Calculated degree of spin polarisation near the Fermi level and formation energy of crystals that contain vanadium

The table below gives the degree of spin polarisation near the Fermi level and formation energy of 11 crystals that contain vanadium, all calculated with PBE in Quantum ESPRESSO 7.5.

| crystal | structure | degree of spin polarisation (%) | formation energy (eV/atom) |
|---|---|---|---|
| Cs2VTlF6 | Fm-3m | 100 | -2.67 |
| NaVS2 | R-3m | 100 | -1.03 |
| VBiO3 | P4mm | 84 | -1.65 |
| VBO3 | R-3c | 100 | -2.31 |
| VCrO4 | Cmmm | 98 | -2.15 |
| SrV2C2 | P4mm | 3 | -0.15 |
| HfV2O6 | C222 | 96 | -2.63 |
| V6AuSi | Pm-3 | 1 | -0.25 |
| TaV2MoO6 | R3 | 76 | -2.10 |
| V2HF | P-4m2 | 24 | -0.58 |
| Mg2VMnO6 | P4/mmm | 37 | -1.97 |

There is a general tendency for the formation energy to be lower in crystals with a higher degree of spin polarisation near the Fermi level. One exception is NaVS2: its degree of spin polarisation near the Fermi level of 100 % is higher than the 96 % of HfV2O6, but its formation energy, -1.03 eV/atom, is higher than that of HfV2O6, -2.63 eV/atom. A mean formation energy of -2.13 eV/atom is found for the 6 crystals that contain oxygen, and one of -0.94 eV/atom for the remainder. In this table the highest formation energy belongs to SrV2C2 (-0.15 eV/atom) and the lowest to Cs2VTlF6 (-2.67 eV/atom).